Table of net spin moments per atom for crystals that contain lithium

Here are net spin moments per atom for 9 crystals that contain lithium. The calculations used PBE and were carried out in CP2K. Before these calculations, all structures had been relaxed with PBEsol. Mean atomic masses were not calculated by the method. They are taken from the formula.

```
crystal      structure  mean atomic mass (u)  net moment per atom (μB)
Li2MnF6          P-3m1                  20.3                      0.33
LiMg14FeO16     P4/mmm                  20.6                      0.16
LiCrO2            R-3m                  22.7                      0.75
NaLiMn2O4         Pmm2                  25.5                      0.00
LiMn3CrO8          P-1                  27.1                      0.00
Li2NiCl4          Cmmm                  30.6                      0.29
Sr3LiRuO6         R-3c                  42.4                      0.00
LiMnTeSe            Cm                  67.1                      0.00
LiIn3Fe6Sb3      P-6m2                  80.9                      0.98
```

The 4 crystals that contain manganese have a mean net spin moment per atom of 0.08 μB. The others have a mean of 0.44 μB. Knowing the mean atomic mass of a crystal here says little about its net spin moment per atom.